# Calculated layer spacing and minimum direct gap of sheets that contain bismuth

Each row holds one of 8 sheets that contain bismuth, together with its layer spacing and minimum direct gap. The values come from PBE+D4 calculations run in VASP 6.6.1.

| crystal | form | layer spacing (Å) | minimum direct gap (eV) |
|---|---|---|---|
| Bi2Te3 | 3 layers | 10.147 | 0.5 |
| Bi2Te2Se | 3 layers | 9.945 | 0.4 |
| Bi2Se2S | turned 180°, Se over Bi | 9.535 | 0.6 |
| Bi2Se3 | 3 layers | 9.509 | 0.4 |
| BiSbSe3 | parallel, Se over a deeper Se | 9.470 | 0.4 |
| AlBiS3 | 2 layers | 9.407 | 0.8 |
| BiClO | 2 layers | 7.450 | 3.2 |
| BiTeI | 3 layers | 6.866 | 1.0 |

A mean minimum direct gap of 0.5 eV is found for the 4 crystals that contain selenium, and one of 1.4 eV for all others. Sorting by layer spacing brings out a trend: the minimum direct gap is mostly smaller where the layer spacing is larger, even if not in every case. One exception is Bi2Te3: its layer spacing is larger than that of Bi2Se3 (10.147 Å against 9.509 Å), yet its minimum direct gap is larger, at 0.5 eV against 0.4 eV. With a layer spacing of 9.535 Å against 9.470 Å for BiSbSe3, Bi2Se2S has the larger layer spacing of the two. Here too the tendency fails, since the minimum direct gap of Bi2Se2S (0.6 eV) is larger than that of BiSbSe3 (0.4 eV).